## Volume per atom, density and minimum direct gap for a set of crystals that contain tin

The table below lists the volume per atom, density and minimum direct gap of 15 crystals that contain tin. All values were calculated with LDA in SIESTA.

```
crystal	structure	volume per atom (Å³)	density (g/cm³)	minimum direct gap (eV)
SnS2	I4/m	26.48	3.82	0.184
ZrSn2S6	P-3m1	21.54	4.46	1.267
MgSnO3	P4mm	13.42	4.73	1.384
SnSeS	P6_3mc	23.46	5.42	0.701
GeSnSe2	Cmc2_1	24.83	5.84	0.274
Ge3SnO8	Immm	10.10	6.36	0.897
Ba2TiSnO6	Amm2	13.22	6.75	2.476
ZrHfSn2O6	P4/mmm	13.60	7.36	1.716
Hf2SiSnO8	I-4m2	11.61	7.53	3.443
GeSnBi4Te8	C2/m	31.98	7.60	0.319
SrSn2PbO6	P4/mmm	13.31	7.84	2.018
SnPb4TeSe4	R3m	28.69	8.05	0.167
BaHf2SnO6	P4/mmm	13.71	8.58	3.164
TiSnPb2O6	P4/mmm	12.63	8.90	1.800
MoSn2	P6_222	18.95	9.74	0.295
```

In most cases, a larger minimum direct gap goes together with a smaller volume per atom. The trend does not hold for BaHf2SnO6 and Ge3SnO8. Although BaHf2SnO6 has the larger minimum direct gap of the two (3.164 eV against 0.897 eV), its volume per atom is larger than that of Ge3SnO8 (13.71 Å³ against 10.10 Å³). The volume per atom ranges from 10.10 Å³ for Ge3SnO8 to 31.98 Å³ for GeSnBi4Te8. The mean volume per atom is 12.70 Å³ for the 8 crystals that contain oxygen and 25.13 Å³ for all other entries.

With LDA, volumes tend to come out slightly smaller than measured, which makes the densities slightly too high.